Calculated band gap and effective electron mass for crystals of space group Cm

This table covers 11 crystals of space group Cm. Their band gap and effective electron mass were calculated in CP2K at the PBE+D3(BJ) level. Structural relaxation was done separately, with PBE.

```
crystal       band gap (eV)  electron mass (mₑ)
Al3In2As3P2           1.069                0.09
Ga2Cd3GeO8            0.340                0.13
ZnGa2Cd2GeO8          0.564                0.15
MgZn4CdO6             0.743                0.15
Zn2Ga2CdGeO8          0.626                0.16
Zn3Ga2GeO8            0.933                0.18
AlGa5N6               2.053                0.19
LuGa3O6               2.067                0.26
Zn2Al3InO8            2.104                0.28
AlGaO3                2.946                0.31
Al5BP6                1.099                0.40
```

As the effective electron mass rises, the band gap mostly rises too, though not in every case. Zn2Ga2CdGeO8 runs against this trend: its effective electron mass is larger than that of Al3In2As3P2 (0.16 mₑ against 0.09 mₑ), yet its band gap, at 0.626 eV, is smaller than the 1.069 eV of Al3In2As3P2. Averaged over the 4 entries that contain cadmium, the band gap is 0.568 eV. For the rest it is 1.753 eV.